The table lists the maximum gap near the Fermi level and substitution energy of 6 bismuth-doped crystals, calculated with r2SCAN+D4 in the unnamed plane-wave code.

| crystal | crystal structure | defect | max. gap near the Fermi level (eV) | substitution energy (eV) |
|---|---|---|---|---|
| Cs2TeCl6 | Fm-3m | Bi-doped, cell of 36 atoms | 2.7 | -0.63 |
| Ga2TeSe2 | I4_1md | Bi-doped, cell of 30 atoms | 0.8 | 1.22 |
| SbS2 | – | Bi-doped, sheet, cell of 30 atoms | 1.0 | 1.77 |
| Al2CuAgTe4 | I-4 | Bi-doped, cell of 32 atoms | 1.3 | 1.80 |
| SiS2 | I-42d | Bi-doped, cell of 48 atoms | 1.7 | 2.86 |
| SiC | P6_3mc | Bi-doped, cell of 32 atoms | 1.6 | 6.97 |

Knowing the maximum gap near the Fermi level of a crystal here says little about its substitution energy. Grouping the crystals by whether they contain tellurium gives a mean substitution energy of 0.80 eV for the 3 that do and 3.87 eV for the others. The substitution energy is highest for Bi-doped SiC, at 6.97 eV, and lowest for Bi-doped Cs2TeCl6, at -0.63 eV.